## Results for crystals of space group P2_1/m: lattice parameter b, band gap and volume per atom

The table below holds the lattice parameter b, band gap and volume per atom of 7 crystals of space group P2_1/m, obtained from optB88-vdW calculations performed in CP2K 2026.2. The mean atomic mass requires no calculation, as the formula determines it.

```
crystal   b (Å)  mean atomic mass (u)  band gap (eV)  volume per atom (Å³)
Ti2Te3Se  3.753                 92.92            0.0                27.520
HfSeS     3.704                 96.51            0.8                24.215
PdPtSi2   3.606                 89.42            0.0                15.522
Si2PbN4   3.124                 45.63            0.9                13.323
Si2SnN4   3.086                 32.99            2.2                12.556
HfSi2N4   3.069                 41.53            2.3                12.368
Si2GeN4   2.984                 26.40            3.5                11.254
```

The band gap drops steadily as one element descends its group: Si2GeN4 3.5 eV, Si2SnN4 2.2 eV, Si2PbN4 0.9 eV. A larger volume per atom mostly goes with a smaller band gap. The trend does not hold for HfSeS and PdPtSi2. Although the volume per atom of HfSeS is larger (24.215 Å³ versus 15.522 Å³), its band gap, 0.8 eV, is larger than that of PdPtSi2, 0.0 eV.